**Calculated effective electron mass, band gap and mean nearest-neighbour distance of crystals that contain aluminium**

Below are 8 crystals that contain aluminium with their effective electron mass, band gap and mean nearest-neighbour distance, all computed with r2SCAN using VASP.

| crystal | electron mass (mₑ) | band gap (eV) | mean nearest-neighbour distance (Å) |
|---|---|---|---|
| AlIn3Sb2P2 (Amm2) | 0.062 | 0.39 | 2.5718 |
| AlGaIn6N8 (P3m1) | 0.082 | 0.68 | 2.0082 |
| Al2Ga4SbAs3P2 (Cm) | 0.164 | 0.83 | 2.4205 |
| Al5GaSb4As2 (Pm) | 0.250 | 1.25 | 2.5362 |
| GaAlAs2 (Pmc2_1) | 0.256 | 1.39 | 2.4518 |
| AlInBN3 (P3m1) | 0.278 | 1.41 | 1.7558 |
| AlBiO3 (R3m) | 0.319 | 3.13 | 1.9410 |
| YAlF6 (P4/mmm) | 0.608 | 7.27 | 1.8794 |

The largest effective electron mass belongs to YAlF6, at 0.608 mₑ, and the smallest effective electron mass to AlIn3Sb2P2, at 0.062 mₑ. Ranking by effective electron mass and ranking by band gap give identical orders, with no exceptions. Mean effective electron mass: 0.141 mₑ for the 3 crystals that contain indium, 0.319 mₑ for the remaining ones.